Computed effective hole mass, effective electron mass and band gap of crystals of three elements

Using SIESTA 5.4.2 with vdW-DF-cx, I obtained effective hole mass, effective electron mass and band gap for 9 crystals of three elements. These are listed in the table. Before these calculations, I had relaxed the crystal structures with PBE.

```
crystal,structure,hole mass (mₑ),electron mass (mₑ),band gap (eV)
ScBO3,R-3c,1.721,1.51,4.14
HfGe3O8,Immm,1.560,0.24,1.13
ScInN2,R-3m,0.424,0.39,1.00
Zr3Si3N8,R-3m,0.623,0.50,0.99
Ga3InN4,Pc,0.296,0.10,0.97
ScAlN2,C2/m,0.429,0.34,0.74
Sc5AlN6,P31m,0.376,0.46,0.73
GaAlSb2,Cm,0.079,0.03,0.48
Hf3TiS8,P-4m2,0.284,0.18,0.33
```

The largest value of band gap in this set, 4.14 eV, is that of ScBO3. The smallest, 0.33 eV, is that of Hf3TiS8. The band gap and the effective hole mass tend to rise together: a larger band gap usually comes with a larger effective hole mass. ScInN2 and Zr3Si3N8 are an exception. ScInN2 has the larger band gap (1.00 eV against 0.99 eV). Yet its effective hole mass is smaller, at 0.424 mₑ against 0.623 mₑ.